Films with (11-20) faces: work function and density of states near the Fermi level

Using GPAW and the PBEsol method, we computed the work function and density of states near the Fermi level for 15 films with (11-20) faces, and the table gathers them in one place. These calculations start from structures that had already been relaxed, using PBE rather than the method applied here.

```
crystal	crystal structure	film	work function (eV)	DOS within 0.2 eV of the Fermi level (states/eV per atom)
NiHI(11-20)	P6_3/mmc	11.1 Å	5.2	0.6
Si3C(11-20)	R3m	5.1 Å	5.0	0.4
Cu2TeSe(11-20)	P-6m2	4.1 Å	4.9	1.0
SiGe2C(11-20)	P3m1	5.4 Å	4.9	0.6
Ta2WN3(11-20)	–	9 Å, W at the surface	4.8	0.5
CoRh(11-20)	WC type	5.3 Å	4.6	1.4
TiBeB(11-20)	P-6m2	9.8 Å	4.3	0.6
FeCo(11-20)	WC type	8.7 Å	4.2	1.0
CdHg(11-20)	R-3m	7.1 Å	4.2	0.3
TiSiN2(11-20)	R-3m	6.9 Å	4.2	0.4
AlCu(11-20)	WC type	5.6 Å	4.1	0.4
CoCu(11-20)	WC type	5.0 Å	3.9	1.1
TaVC(11-20)	P3m1	6.1 Å	3.7	1.0
MgAl(11-20)	R-3m	9.2 Å	3.6	0.4
TiCu(11-20)	–	8 Å, Ti at the surface	3.3	1.2
```

Knowing the work function of a crystal here tells us little about its density of states near the Fermi level. Of the crystals in the table, 3 contain titanium. Their mean work function is 3.9 eV, against 4.4 eV for the others. Of all the crystals in the table, NiHI(11-20) has the largest work function, at 5.2 eV, and TiCu(11-20) has the smallest, at 3.3 eV.